## Table of distance to the site's neighbours, change in volume per atom and density of states near the Fermi level for point defects in crystals that contain nitrogen

Calculations with r2SCAN in the unnamed plane-wave code yield the distance to the site's neighbours, change in volume per atom and density of states near the Fermi level of 10 point defects in crystals that contain nitrogen, which the table collects.

```
crystal   crystal structure                      defect  mean distance to neighbours (Å)  change in volume (%)  DOS within 0.4 eV of the Fermi level (states/eV per atom)
Ti2N               I4_1/amd                        5% V                            2.014                 −0.81                                                      0.478
MoN                P6_3/mmc                       25% W                            2.122                  0.49                                                      0.356
WMoN2              P6_3/mmc   C-doped, cell of 32 atoms                            2.165                  0.20                                                      0.363
Zr2Ti3N5               R-3m                     6.67% O                            2.273                  0.45                                                      0.383
Hf3CN2                 Immm   B-doped, cell of 30 atoms                            2.285                  0.74                                                      0.225
NbMoN2                 P3m1  Zr-doped, cell of 32 atoms                            2.296                  0.88                                                      0.293
Ti3CN2                 C2/m   F-doped, cell of 36 atoms                            2.319                  1.27                                                      0.346
HfN               rock salt   O-doped, cell of 54 atoms                            2.350                  0.10                                                      0.286
Hf5C3N2                R-3m   O-doped, cell of 30 atoms                            2.386                 −0.38                                                      0.213
Zr4Hf3N7               C2/m   F-doped, cell of 28 atoms                            2.447                  1.05                                                      0.310
```

The distance to the site's neighbours ranges from 2.014 Å for Ti2N with 5% V to 2.447 Å for F-doped Zr4Hf3N7. The distance to the site's neighbours and the density of states near the Fermi level mostly move in opposite directions: crystals with a larger distance to the site's neighbours usually show a lower density of states near the Fermi level. The tendency does not hold for F-doped Zr4Hf3N7 and B-doped Hf3CN2. Although F-doped Zr4Hf3N7 has a larger distance to the site's neighbours (2.447 Å, compared with 2.285 Å), its density of states near the Fermi level is higher: 0.310 states/eV per atom against 0.225 states/eV per atom. Although the distance to the site's neighbours of Zr2Ti3N5 with 6.67% O (2.273 Å) is close to that of B-doped Hf3CN2 (2.285 Å), their densities of states near the Fermi level differ clearly, at 0.383 states/eV per atom and 0.225 states/eV per atom. The mean distance to the site's neighbours is 2.367 Å for the 4 crystals that contain hafnium and 2.198 Å for the others.